For 10 silicon vacancies in crystals that contain silicon I ran PET-OMat-S calculations in UPET. The table shows the resulting defect formation energy, outward shift of the neighbours and maximum shift of a host atom.

| crystal | crystal structure | defect | defect formation energy (eV) | mean outward shift of neighbours (Å) | max. shift of a host atom (Å) |
|---|---|---|---|---|---|
| Si4SnC5 | P3m1 | Si vacancy (site 3 of 4), cell of 29 atoms | 7.13 | 0.271 | 0.398 |
| MoSi2C3 | P3m1 | Si vacancy (site 2 of 2), cell of 23 atoms | 4.92 | 0.181 | 0.211 |
| FeSiAs | half-Heusler | Si vacancy, cell of 23 atoms | 0.82 | 0.071 | 0.071 |
| Sc5Si3 | P6_3/mcm | Si vacancy, cell of 31 atoms | 0.99 | 0.010 | 0.093 |
| ZrTiWSi6 | P2 | Si vacancy (next to 9 Si, 1 Ti, 1 W and 3 Zr), cell of 35 atoms | 1.77 | -0.010 | 0.104 |
| Ti3NbSi3Ge | Pm | Si vacancy (site 2 of 3), cell of 31 atoms | 2.05 | -0.051 | 0.234 |
| ZrSi5N8 | I-4 | Si vacancy (site 1 of 2), cell of 27 atoms | 7.32 | -0.093 | 0.932 |
| Si5Sn | P31m | Si vacancy (site 5 of 5), cell of 35 atoms | 3.51 | -0.132 | 0.318 |
| UOs2Si2 | I4/mmm | Si vacancy, cell of 29 atoms | 3.47 | -0.174 | 0.281 |
| Si7Ge | P-43m | Si vacancy (next to 1 Ge and 3 Si), cell of 31 atoms | 3.44 | -0.271 | 0.582 |

The Si vacancy in ZrSi5N8 has the largest maximum shift of a host atom in the table at 0.932 Å, and the Si vacancy in FeSiAs has the smallest maximum shift of a host atom at 0.071 Å. As a rough trend, the entries with a higher defect formation energy also have a larger maximum shift of a host atom. It doesn't hold for every pair. For the Si vacancy in MoSi2C3 I get a defect formation energy of 4.92 eV and a maximum shift of a host atom of 0.211 Å, for the Si vacancy in Si7Ge a defect formation energy of 3.44 eV and a maximum shift of a host atom of 0.582 Å, so the Si vacancy in MoSi2C3 has the higher defect formation energy but its maximum shift of a host atom is smaller. The defects are neutral, and their energies refer to atoms exchanged with the pure elements.